Table of ionisation energy, electron affinity and band gap for films that contain tellurium

This table collects the calculated ionisation energy, electron affinity and band gap of 19 films that contain tellurium. All values come from HSE06@PBE calculations carried out in GPAW. Each structure had first been relaxed with PBEsol.

| crystal | crystal structure | film | ionisation energy (eV) | electron affinity (eV) | band gap (eV) |
|---|---|---|---|---|---|
| Na2Te(311) | antifluorite | 8.7 Å | 4.400 | 2.364 | 2.04 |
| SrTe(110) | rock salt | 11.7 Å | 4.488 | 2.314 | 2.17 |
| NaSbTeSe(11-20) | R3m | 6.3 Å | 4.866 | 3.774 | 1.09 |
| Pb3TeSeS(100) | I4mm | 8.7 Å | 4.907 | 3.747 | 1.16 |
| PbTe(110) | rock salt | 9.1 Å | 4.948 | 3.658 | 1.29 |
| Pb5TeSe4(100) | C2/m | 6.3 Å | 4.978 | 3.945 | 1.03 |
| Pb2TeS(11-20) | P3m1 | 4.3 Å | 5.078 | 3.448 | 1.63 |
| RuTe2(010) | Pnnm | 6.4 Å | 5.094 | 4.751 | 0.34 |
| AlInTeC(11-20) | R3m | 5.8 Å | 5.148 | 4.146 | 1.00 |
| ZnCdHgTe3(100) | Imm2 | 9.0 Å | 5.465 | 3.643 | 1.82 |
| BeTe(110) | zinc blende | 17.8 Å | 5.548 | 3.315 | 2.23 |
| CdTe(110) | – | 14 Å, Te at the surface | 5.632 | 3.672 | 1.96 |
| ZnTe(10-10) | – | 7 Å, Te at the surface | 5.653 | 3.040 | 2.61 |
| Zn5Te4Se(100) | I-4 | 18.9 Å | 5.746 | 3.732 | 2.01 |
| Cd3Te2Se(110) | – | 14 Å, Se at the surface | 5.750 | 4.057 | 1.69 |
| Cd2TeSe(110) | – | 9 Å, Se at the surface | 5.899 | 4.054 | 1.84 |
| MgZn2Te3(11-20) | P3m1 | 4.4 Å | 6.049 | 2.721 | 3.33 |
| Zn2TeS(11-20) | R3m | 4.0 Å | 6.361 | 2.757 | 3.60 |
| Zn2Te3O8(001) | C2/c | 11.5 Å | 7.028 | 2.220 | 4.81 |

The band gap ranges from 0.34 eV for RuTe2(010) to 4.81 eV for Zn2Te3O8(001). On the whole, a larger band gap goes with a smaller electron affinity. One departure from the tendency involves Zn5Te4Se(100) and Pb2TeS(11-20). Although Zn5Te4Se(100) has the larger band gap of the two, at 2.01 eV against 1.63 eV, its electron affinity of 3.732 eV is larger than the 3.448 eV of Pb2TeS(11-20). Cd2TeSe(110) and PbTe(110) likewise break the trend. The band gap of Cd2TeSe(110) is larger, at 1.84 eV compared with 1.29 eV, whereas its electron affinity is larger: 4.054 eV against 3.658 eV for PbTe(110).